Single layers: calculated band gap and mean nearest-neighbour distance

For 6 single layers, the band gap and mean nearest-neighbour distance were calculated with PBE, using GPAW 26.7.0. The results are given in the table below.

```json
[
  {"crystal": "MoSnS4", "band gap (eV)": 0.00, "mean nearest-neighbour distance (Å)": 2.46},
  {"crystal": "TaNbS4", "band gap (eV)": 0.00, "mean nearest-neighbour distance (Å)": 2.48},
  {"crystal": "TaSnSe3S", "band gap (eV)": 0.00, "mean nearest-neighbour distance (Å)": 2.56},
  {"crystal": "Pt2Sn2Se3S5", "band gap (eV)": 0.85, "mean nearest-neighbour distance (Å)": 2.48},
  {"crystal": "Bi6Te6Se2S", "band gap (eV)": 1.04, "mean nearest-neighbour distance (Å)": 3.01},
  {"crystal": "Bi2I3Cl3", "band gap (eV)": 2.75, "mean nearest-neighbour distance (Å)": 2.87}
]
```

In most cases, the crystals with a larger mean nearest-neighbour distance are also those with a larger band gap. The tendency does not hold for every pair. For TaSnSe3S, the mean nearest-neighbour distance is larger than for Pt2Sn2Se3S5 (2.56 Å and 2.48 Å), but the band gap is smaller (0.00 eV and 0.85 eV). Averaged over the 3 crystals that contain tin, the band gap is 0.28 eV. For the remaining crystals the mean is 1.26 eV.